**Zirconium-doped crystals, distance to the site's neighbours and change in volume per atom**

Calculated with r2SCAN+rVV10 in the unnamed code, the distance to the site's neighbours and change in volume per atom of 8 zirconium-doped crystals are listed here.

```
crystal,crystal structure,defect,mean distance to neighbours (Å),change in volume (%)
NaTiO2,R3m,"Zr-doped, cell of 28 atoms",2.1084,3.066
FeNi3,Cu3Au type,"Zr-doped, cell of 32 atoms",2.5744,2.570
Ti3AlC2,P6_3/mmc,"Zr-doped, cell of 48 atoms",2.1946,1.112
CdTe,zinc blende,"Zr-doped, cell of 32 atoms",2.8538,0.869
Sc4InN3,P6_3/mmc,"Zr-doped, cell of 48 atoms",2.1785,0.144
InSe,P6_3/mmc,"Zr-doped, cell of 32 atoms",2.6816,-0.652
YB4,P4/mbm,"Zr-doped, cell of 40 atoms",2.7905,-1.079
CaAl2Ni3,P6/mmm,"Zr-doped, cell of 36 atoms",3.0707,-1.425
```

Change in volume per atom and distance to the site's neighbours tend to move in opposite directions in this table. The tendency fails for Zr-doped FeNi3 and Zr-doped Sc4InN3: change in volume per atom 2.570 % against 0.144 %, distance to the site's neighbours 2.5744 Å against 2.1785 Å. The crystal with the larger change in volume per atom, Zr-doped FeNi3, has the larger distance to the site's neighbours. Zr-doped CdTe and Zr-doped InSe are also an exception: Zr-doped CdTe has the larger change in volume per atom (0.869 % against -0.652 %), yet its distance to the site's neighbours is larger (2.8538 Å against 2.6816 Å). The change in volume per atom is largest for Zr-doped NaTiO2 and smallest for Zr-doped CaAl2Ni3.